This table collects PBEsol results for the work function, surface energy and density of states near the Fermi level of 9 films with (001) faces that contain gold. I performed the calculations with VASP 6.6.1.

| crystal | crystal structure | film | work function (eV) | surface energy (J/m²) | DOS within 0.2 eV of the Fermi level (states/eV per atom) |
|---|---|---|---|---|---|
| MnAu2(001) | I4/mmm | 17.2 Å | 4.958 | 1.6 | 0.4 |
| Cd2Au3(001) | C2/m | 9.5 Å | 4.511 | 1.0 | 0.3 |
| Sr2AuC(001) | Cmcm | 7.5 Å | 2.952 | 0.6 | 1.3 |
| NiAuSn(001) | I4/mmm | 18.8 Å | 4.548 | 0.8 | 0.7 |
| Ni2AuSn(001) | Cmcm | 4.3 Å | 4.661 | 1.2 | 0.7 |
| TiAu4(001) | I4/m | 4.0 Å | 5.051 | 1.6 | 0.7 |
| AuSb2(001) | Pa-3 | 13.3 Å | 4.462 | 0.5 | 0.4 |
| Au8Pt(001) | I4/mmm | 4.1 Å | 5.502 | 1.3 | 0.3 |
| GaAu(001) | Pnma | 9.5 Å | 4.302 | 1.1 | 0.4 |

- Au8Pt(001) shows the largest work function in the table, 5.502 eV, while Sr2AuC(001) shows the smallest, 2.952 eV.
- A higher surface energy mostly goes along with a larger work function in this set.
- Compare GaAu(001) and NiAuSn(001). The surface energy of GaAu(001) is higher (1.1 J/m² against 0.8 J/m²), but its work function is smaller (4.302 eV against 4.548 eV), contrary to the tendency.